### Calculated Poisson's ratio, longitudinal speed of sound, density and maximum zone-centre phonon frequency without LO shift of crystals of space group Pm

The table lists the Poisson's ratio, longitudinal speed of sound, density and maximum zone-centre phonon frequency without LO shift of 10 crystals of space group Pm, calculated with PET-OMat-S in UPET.

| crystal | Poisson's ratio | longitudinal speed of sound (km/s) | density (g/cm³) | max. phonon at Γ, no LO shift (cm⁻¹) |
|---|---|---|---|---|
| Y3Al3In2N8 | 0.32 | 6.341 | 5.0 | 689 |
| Co2NiPtSi4 | 0.30 | 6.035 | 7.9 | 438 |
| CoNi2IrSi4 | 0.32 | 5.871 | 7.8 | 439 |
| Co6NiPd | 0.27 | 5.534 | 9.4 | 283 |
| Co2Ni2SiGe3 | 0.33 | 5.429 | 7.6 | 372 |
| CoNi2PtSi2Ge2 | 0.32 | 5.260 | 8.7 | 379 |
| ZrHf3Si3Ge | 0.25 | 5.216 | 9.2 | 382 |
| CoPt7Si8 | 0.34 | 4.750 | 11.5 | 427 |
| NiPtIr2Ge4 | 0.31 | 4.440 | 12.3 | 263 |
| ZrCu2PbS4 | 0.28 | 4.213 | 5.7 | 332 |

The longitudinal speed of sound ranges from 4.213 km/s for ZrCu2PbS4 to 6.341 km/s for Y3Al3In2N8. In most cases the longitudinal speed of sound is higher where the maximum zone-centre phonon frequency without LO shift is higher. CoPt7Si8 deviates from this trend: its maximum zone-centre phonon frequency without LO shift (427 cm⁻¹) exceeds that of Co6NiPd (283 cm⁻¹), yet its longitudinal speed of sound (4.750 km/s) is lower than that of Co6NiPd (5.534 km/s).